Maximum zone-centre phonon frequency without LO shift and volume per atom of crystals of four elements

Let's look at 9 crystals of four elements. We use UPET 0.3.1 with PET-OMat-S to calculate their maximum zone-centre phonon frequency without LO shift and volume per atom, and the table sums them up.

| crystal | structure | max. phonon at Γ, no LO shift (cm⁻¹) | volume per atom (Å³) |
|---|---|---|---|
| ZrNb2Ru2N5 | Imm2 | 555.50 | 10.67 |
| Ga3InSb3As | Cm | 227.26 | 29.89 |
| NbVIr2O8 | Pm | 730.95 | 11.29 |
| Ga2B2AsN3 | Pmm2 | 979.64 | 12.49 |
| SiGe2SnS5 | Cm | 451.73 | 22.55 |
| TaAlCoRu | P4mm | 358.23 | 14.08 |
| Ta3Si3Ge5C | P3m1 | 526.33 | 20.30 |
| VBi2AsO8 | I-4 | 773.82 | 13.12 |
| Mn2GaAg4Pb | R-3m | 160.97 | 18.36 |

If we compare any two crystals, the one with the larger volume per atom most often has the lower maximum zone-centre phonon frequency without LO shift. Take Ga2B2AsN3 and ZrNb2Ru2N5. The volume per atom of Ga2B2AsN3 is larger, 12.49 Å³ against 10.67 Å³, but its maximum zone-centre phonon frequency without LO shift, 979.64 cm⁻¹, is higher than that of ZrNb2Ru2N5, 555.50 cm⁻¹. If we scan the volume per atom column, Ga3InSb3As comes out on top and ZrNb2Ru2N5 ends up at the bottom.